The table below lists the minimum optical phonon frequency and volume per atom of 9 crystals of two elements, all calculated with optB88-vdW in CP2K 2026.2.

```
crystal  structure  min. optical phonon at Γ (cm⁻¹)  volume per atom (Å³)
BP        P6_3/mmc                           −42.17                16.249
OsO3     ReO3 type                           186.34                13.194
TiS        WC type                           315.14                15.054
SnS2          R-3m                            26.20                23.691
NbC        WC type                           471.95                11.801
AlCu       WC type                           182.04                13.977
ZrS        WC type                           299.42                18.130
HgTe        P3_221                            23.33                33.136
MoTe2          R3m                           112.61                27.240
```

On the whole, crystals with a higher minimum optical phonon frequency have a smaller volume per atom, though the trend is not strict. This does not hold for MoTe2 and BP. The minimum optical phonon frequency of MoTe2 is higher (112.61 cm⁻¹ against −42.17 cm⁻¹), but its volume per atom of 27.240 Å³ is larger than the 16.249 Å³ of BP. Of all the entries, NbC comes out with the highest minimum optical phonon frequency (471.95 cm⁻¹) and BP with the lowest minimum optical phonon frequency (−42.17 cm⁻¹). Imaginary phonon frequencies are listed as negative numbers here. Where one appears, the structure is not stable in this form.